## Calculated formation energy and mean nearest-neighbour distance for crystals of two elements

The formation energy and mean nearest-neighbour distance of 12 crystals of two elements were calculated with PET-OMAD-S in UPET 0.3.1 and are gathered in the table that follows.

| crystal | structure | formation energy (eV/atom) | mean nearest-neighbour distance (Å) |
|---|---|---|---|
| Sr3La | Cu3Au type | 0.2233 | 4.0291 |
| Sr3Li | Fm-3m | 0.0893 | 3.8776 |
| Ca3Li | Cu3Au type | 0.0548 | 3.7192 |
| WMo | P2_1/m | -0.0026 | 2.7134 |
| TaV | P2_1/m | 0.0647 | 2.6249 |
| Ge5Sn3 | Pm | 0.0817 | 2.5545 |
| ZnAl4 | Ccce | 0.1149 | 2.5333 |
| GaS | I4/mcm | -0.4975 | 2.4673 |
| NbS2 | rutile | -0.9650 | 2.4165 |
| WP2 | C2/m | -0.4881 | 2.3813 |
| Si5Ge | Imm2 | 0.0038 | 2.3569 |
| CsC8 | Fddd | -0.0961 | 1.6349 |

The formation energy ranges from -0.9650 eV/atom for NbS2 to 0.2233 eV/atom for Sr3La. On the whole, the formation energy follows the mean nearest-neighbour distance. Where the mean nearest-neighbour distance is larger, the formation energy is usually higher too. Among the crystals that break the pattern are Ca3Li and ZnAl4, where a larger mean nearest-neighbour distance for Ca3Li (3.7192 Å against 2.5333 Å) goes with a lower formation energy (0.0548 eV/atom against 0.1149 eV/atom). The crystals NbS2 and WP2 have nearly the same mean nearest-neighbour distance, 2.4165 Å and 2.3813 Å, but their formation energy differs clearly, at -0.9650 eV/atom and -0.4881 eV/atom.